Table of maximum shift of a host atom, outward shift of the neighbours and gap between filled and empty levels: point defects in crystals that contain oxygen

The table lists maximum shift of a host atom, outward shift of the neighbours and gap between filled and empty levels for 12 point defects in crystals that contain oxygen, calculated with r2SCAN in the unnamed code.

\begin{tabular}{lrrrrr}
\hline
crystal & crystal structure & defect & max. shift of a host atom (Å) & mean outward shift of neighbours (Å) & gap between filled and empty levels (eV) \\
\hline
SiGeSnO6 & P1 & O vacancy (site 5 of 6), cell of 26 atoms & 0.47 & -0.3 & 3.462 \\
Si3GeO8 & P1 & O vacancy (site 2 of 8), cell of 23 atoms & 0.41 & -0.2 & 4.867 \\
ZnCd3O4 & P-43m & O vacancy, cell of 31 atoms & 0.38 & -0.1 & 1.312 \\
Lu3GaO6 & R-3 & O vacancy (site 1 of 2), cell of 39 atoms & 0.60 & -0.1 & 3.215 \\
LaYAl2O6 & Imm2 & Y-on-La antisite, cell of 60 atoms & 0.12 & 0.0 & 4.719 \\
Hf2SiSnO8 & I-4m2 & Hf-on-Sn antisite, cell of 48 atoms & 0.05 & 0.0 & 4.341 \\
MgZnGe4O10 & Amm2 & Zn-on-Ge antisite (site 2 of 2), cell of 48 atoms & 0.31 & 0.1 & 0.000 \\
AlGa2InO6 & R3 & In-on-Al antisite, cell of 40 atoms & 0.23 & 0.2 & 3.342 \\
AlGaO3 & Cm & Ga vacancy (6-fold site), cell of 29 atoms & 0.41 & 0.2 & 0.245 \\
MgZn7O8 & Amm2 & Zn vacancy (site 2 of 4), cell of 31 atoms & 0.23 & 0.2 & 0.000 \\
ScHfTaO6 & P4\_2nm & Hf vacancy, cell of 35 atoms & 0.72 & 0.2 & 0.687 \\
NiSbO3 & R3 & Sb vacancy (site 1 of 2), cell of 39 atoms & 0.38 & 0.3 & 0.000 \\
\hline
\end{tabular}

As gap between filled and empty levels rises, outward shift of the neighbours mostly falls. Against this tendency, the gap between filled and empty levels of the In-on-Al antisite in AlGa2InO6 exceeds that of the Zn-on-Ge antisite in MgZnGe4O10 (3.342 eV against 0.000 eV), while its outward shift of the neighbours is larger: 0.2 Å against 0.1 Å. Averaged over the 3 crystals that contain silicon, the gap between filled and empty levels is 4.223 eV. Over the remaining crystals it is 1.502 eV.